### Maximum gap near the Fermi level and maximum shift of a host atom of lithium interstitials in crystals that contain oxygen

For 10 lithium interstitials in crystals that contain oxygen, the maximum gap near the Fermi level and maximum shift of a host atom given below were obtained from r2SCAN calculations carried out in VASP 6.6.1.

```
crystal	crystal structure	defect	max. gap near the Fermi level (eV)	max. shift of a host atom (Å)
Sr2TaInO6	C2/m	Li interstitial, cell of 31 atoms	4.174	0.63
CO2	P4_12_12	Li interstitial, cell of 25 atoms	2.962	0.45
TiO2	Pbcn	Li interstitial, cell of 25 atoms	2.937	0.17
ZrHf2GeO8	P2/m	Li interstitial, cell of 25 atoms	2.928	0.35
Na3ClO	Pm-3m	Li interstitial, cell of 41 atoms	2.548	0.48
K6MgO4	P6_3mc	Li interstitial, cell of 45 atoms	2.175	1.30
BSbO4	I-4	Li interstitial, cell of 25 atoms	1.472	0.76
Ca6PtO8	Fm-3m	Li interstitial, cell of 31 atoms	1.220	0.64
MgZn2CdO4	Pm	Li interstitial, cell of 33 atoms	1.175	0.25
WO3	ReO3 type	Li interstitial, cell of 33 atoms	1.048	0.04
```

The largest maximum shift of a host atom in the table belongs to the Li interstitial in K6MgO4 (1.30 Å), the smallest maximum shift of a host atom to the Li interstitial in WO3 (0.04 Å). Neither a rising nor a falling trend of the maximum shift of a host atom with the maximum gap near the Fermi level can be identified in these data.